Crystals of space group I4/mcm that contain oxygen, calculated effective electron mass, lattice parameter a and minimum direct gap

The table below lists the effective electron mass, lattice parameter a and minimum direct gap of 19 crystals of space group I4/mcm that contain oxygen, all calculated with r2SCAN in VASP.

```
crystal	electron mass (mₑ)	a (Å)	minimum direct gap (eV)
ZnSnO3	0.19	5.5254	1.22
CaPbO3	0.20	5.7706	0.51
AlGaO3	0.21	5.2627	1.07
SrPbO3	0.24	5.8635	0.38
AlBiO3	0.24	5.3005	2.18
AlInO3	0.25	5.2431	1.35
GaBiO3	0.26	5.4251	1.98
ZrZnO3	0.28	5.6178	1.10
SrSnO3	0.30	5.6853	2.50
TiZnO3	0.32	5.3210	2.09
ScBiO3	0.32	5.6737	1.62
CdTiO3	0.34	5.3856	2.34
BaZrO3	0.52	5.9459	3.73
LaAlO3	0.56	5.3487	4.16
SrHfO3	0.61	5.7330	4.71
Na3SeO4F	0.62	6.4687	4.49
SrTiO3	0.62	5.5290	2.31
CaZrO3	0.84	5.6616	4.30
ScAlO3	1.17	5.1070	3.19
```

No obvious pattern links the minimum direct gap of these crystals to their lattice parameter a.